The following table summarises the ionisation energy, electron affinity and band gap obtained so far for 11 sheets that contain tellurium. Every value comes from a calculation with HSEsol, run in VASP. The geometries entering these calculations come from an earlier relaxation with PBE+D3(BJ).

| crystal | form | ionisation energy (eV) | electron affinity (eV) | band gap (eV) |
|---|---|---|---|---|
| Ga4TeSe3 | 2 layers | 5.91 | 4.0 | 1.899 |
| Sb2TeSe2 | single layer | 5.83 | 4.6 | 1.210 |
| Bi3SbTe6 | single layer | 5.67 | 4.4 | 1.287 |
| Bi2Te3 | turned 180°, Te over Te | 5.53 | 4.4 | 1.167 |
| GaTe | parallel, Te over Te | 5.49 | 3.8 | 1.697 |
| BiSb3Te6 | single layer | 5.35 | 4.3 | 1.091 |
| CrGeTe3 | 2 layers | 5.29 | 4.4 | 0.908 |
| Cr2SiGeTe6 | single layer | 5.29 | 4.2 | 1.085 |
| BiSbTe3 | 2 layers | 5.09 | 4.4 | 0.698 |
| Sb2Te2O | 2 layers | 4.93 | 4.1 | 0.782 |
| Sb2Te3 | 2 layers | 4.93 | 4.1 | 0.838 |

There is a general tendency for the ionisation energy to be higher where the band gap is larger, even if not every crystal follows it. The comparison between GaTe and Sb2TeSe2 runs the other way. Although the band gap of GaTe is larger, at 1.697 eV against 1.210 eV, its ionisation energy is lower, at 5.49 eV against 5.83 eV.